Calculated surface energy and mean nearest-neighbour distance for films that contain tungsten

We calculated the surface energy and mean nearest-neighbour distance of 10 films that contain tungsten with EAM, using LAMMPS. The results are collected in the table.

| crystal | crystal structure | film | surface energy (J/m²) | mean nearest-neighbour distance (Å) |
|---|---|---|---|---|
| AuW(110) | CsCl type | 18.1 Å | 1.14 | 2.788 |
| Ti2TaW3(11-20) | P3m1 | 4.5 Å | 1.94 | 2.752 |
| AgW4(010) | Fmmm | 8.9 Å | 2.13 | 2.730 |
| Ta4WMo5(110) | P4/mmm | 9.0 Å | 2.20 | 2.733 |
| Ta2WMo3(010) | Amm2 | 9.2 Å | 2.20 | 2.733 |
| TaWMo(110) | I4mm | 4.5 Å | 2.21 | 2.701 |
| WMo6(110) | C2/m | 12.9 Å | 2.43 | 2.695 |
| W3Mo2(001) | C2/m | 10.0 Å | 2.55 | 2.713 |
| W5Mo2(100) | Fmmm | 4.8 Å | 2.84 | 2.715 |
| W4Mo(0001) | R-3m | 4.5 Å | 3.36 | 2.626 |

Of the crystals in the table, AuW(110) had the largest mean nearest-neighbour distance (2.788 Å) and W4Mo(0001) the smallest mean nearest-neighbour distance (2.626 Å). There was a general trend in the table for the mean nearest-neighbour distance to be smaller when the surface energy was higher. The trend did not hold for W5Mo2(100) and TaWMo(110): W5Mo2(100) had the higher surface energy (2.84 J/m², against 2.21 J/m² for TaWMo(110)), but its mean nearest-neighbour distance, 2.715 Å, was larger than that of TaWMo(110), 2.701 Å.